Using SIESTA 5.4.2 with LDA, I calculated the Debye temperature and density of states near the Fermi level of 12 crystals of two elements, as listed below.

```
crystal               elastic Debye temperature (K)  DOS within 0.2 eV of the Fermi level (states/eV per atom)
TiC (rock salt)                                 964                                                       0.15
NaAu2 (cubic Laves)                             214                                                       0.22
SnS (WC type)                                   213                                                       0.26
TaZn3 (Cu3Au type)                              413                                                       0.29
Zn3Pd (P-6m2)                                   339                                                       0.30
Ga2Au (antifluorite)                            166                                                       0.30
AlPd (CsCl type)                                376                                                       0.31
ZrN (rock salt)                                 684                                                       0.32
PtPb2 (fluorite)                                124                                                       0.48
Al3Co2 (P-3m1)                                  588                                                       0.75
TaFe3 (Cu3Au type)                              427                                                       1.11
CuIr (P4/mmm)                                   314                                                       1.46
```

CuIr had the highest density of states near the Fermi level in the table (1.46 states/eV per atom), and TiC had the lowest density of states near the Fermi level (0.15 states/eV per atom). The density of states near the Fermi level did not follow the Debye temperature in any clear way here.